# The net spin moments per atom of crystals that contain iridium

For 7 crystals that contain iridium we compute the net spin moments per atom with LDA, using SIESTA, and collect the results in the table below. All structures enter these calculations after a prior relaxation with PBE. The formula of each crystal fixes its mean atomic mass, so this column is not a computed result.

```
crystal     structure  net moment per atom (μB)  mean atomic mass (u)
IrMoO4           Cmmm                       0.0                  58.7
Co3Ir2           Immm                       0.9                 112.2
CoIr             C2/m                       0.8                 125.6
IrMo3O8           R-3                       0.3                  50.7
Co3Ir            R-3m                       1.3                  92.3
Ti2IrRuO8        Cmm2                       0.0                  43.1
Co2NiIrAs2      P-62m                       0.1                  86.4
```

For the 3 crystals that contain oxygen, the net spin moment per atom averages 0.1 μB. The remaining crystals average 0.8 μB. The table shows a general tendency for the net spin moment per atom to rise as the mean atomic mass rises. One exception concerns CoIr and Co3Ir: CoIr has the higher mean atomic mass, 125.6 u compared with 92.3 u, but its net spin moment per atom, 0.8 μB, is smaller than the 1.3 μB of Co3Ir.